# Crystals with the hcp structure: lattice parameter c, elastic constant C44 and volume per atom

For 10 crystals with the hcp structure, the lattice parameter c, elastic constant C44 and volume per atom were calculated with PET-MAD-S 1.6 using UPET 0.3.1. The results are collected in the following table.

```json
[
  {"crystal": "Fe", "c (Å)": 3.851, "C44 (GPa)": 135.50, "volume per atom (Å³)": 9.8},
  {"crystal": "Ru", "c (Å)": 4.270, "C44 (GPa)": 131.42, "volume per atom (Å³)": 13.5},
  {"crystal": "Ir", "c (Å)": 4.446, "C44 (GPa)": 99.82, "volume per atom (Å³)": 14.4},
  {"crystal": "Ti", "c (Å)": 4.681, "C44 (GPa)": 23.89, "volume per atom (Å³)": 17.4},
  {"crystal": "Ag", "c (Å)": 4.789, "C44 (GPa)": 24.42, "volume per atom (Å³)": 17.5},
  {"crystal": "Li", "c (Å)": 5.109, "C44 (GPa)": 4.33, "volume per atom (Å³)": 21.1},
  {"crystal": "Hf", "c (Å)": 5.080, "C44 (GPa)": 42.25, "volume per atom (Å³)": 22.5},
  {"crystal": "Zr", "c (Å)": 5.187, "C44 (GPa)": 23.00, "volume per atom (Å³)": 23.6},
  {"crystal": "Lu", "c (Å)": 5.533, "C44 (GPa)": 20.13, "volume per atom (Å³)": 28.1},
  {"crystal": "Tl", "c (Å)": 5.698, "C44 (GPa)": 0.26, "volume per atom (Å³)": 30.1}
]
```

The elastic constant C44 ranges from 0.26 GPa for Tl to 135.50 GPa for Fe. Crystals with a larger lattice parameter c tend to have a lower elastic constant C44, although the relation is not strict. A counterexample is provided by Hf and Ti. The former has the larger lattice parameter c, 5.080 Å as opposed to 4.681 Å, but the higher elastic constant C44, 42.25 GPa as opposed to 23.89 GPa.